### Calculated elastic constant C13 and volume per atom of crystals of space group I-4m2 that contain oxygen

The following table gives calculated values of the elastic constant C13 and volume per atom for 13 crystals of space group I-4m2 that contain oxygen. All calculations were carried out with SevenNet-0 in SevenNet.

| crystal | C13 (GPa) | volume per atom (Å³) |
|---|---|---|
| SnSiO4 | 146.89 | 11.59 |
| YTaSi2O8 | 133.53 | 11.35 |
| ZrTi2NbO8 | 119.31 | 12.37 |
| HfTiSiGeO8 | 146.18 | 10.98 |
| CsKBrNO8 | 10.48 | 17.99 |
| ZrHfC2O8 | 134.30 | 9.71 |
| La2Ti3MnO10 | 101.95 | 12.94 |
| Zr2SiSnO8 | 121.12 | 12.53 |
| Cd5S4O | 51.41 | 24.19 |
| HfSiGeSnO8 | 134.28 | 11.51 |
| ZrSiGeSnO8 | 131.26 | 11.69 |
| SiGeSn2O8 | 129.78 | 11.51 |
| LaNbSi2O8 | 122.43 | 12.17 |

The volume per atom ranged from 9.71 Å³ for ZrHfC2O8 to 24.19 Å³ for Cd5S4O. Crystals with a larger volume per atom tended to have a lower elastic constant C13. An exception was found in SnSiO4 and YTaSi2O8. Although the volume per atom was larger for SnSiO4 (11.59 Å³) than for YTaSi2O8 (11.35 Å³), the elastic constant C13 of SnSiO4 was higher: 146.89 GPa against 133.53 GPa.